Comparing crystals that contain sulfur by volume per atom and band gap

The following table holds results for 9 crystals that contain sulfur, namely their volume per atom and band gap. These were computed with r2SCAN in VASP 6.6.1.

| crystal | volume per atom (Å³) | band gap (eV) |
|---|---|---|
| Be4SO3 (Imma) | 9.007 | 4.822 |
| Na3NbS4 (I-43m) | 22.635 | 2.128 |
| LiS (P6_3/mmc) | 16.264 | 1.415 |
| Cd4TeSeS2 (Pmm2) | 28.548 | 0.866 |
| CdCu2GeS4 (I-4) | 19.867 | 0.804 |
| GaCuHg2S4 (I-42m) | 22.106 | 0.254 |
| CdZnS2 (Pmmm) | 18.320 | 0.189 |
| La2SeS (P4/mmm) | 26.966 | 0.000 |
| CuPtAsS2 (Cmc2_1) | 17.494 | 0.000 |

Knowing the band gap of a crystal in this set says little about its volume per atom. At 28.548 Å³, the volume per atom of Cd4TeSeS2 is the largest in this set, while Be4SO3 has the smallest volume per atom, 9.007 Å³.

It should be kept in mind that some of these crystals exist only on paper, and calculations of this kind cannot show whether all of them can be made.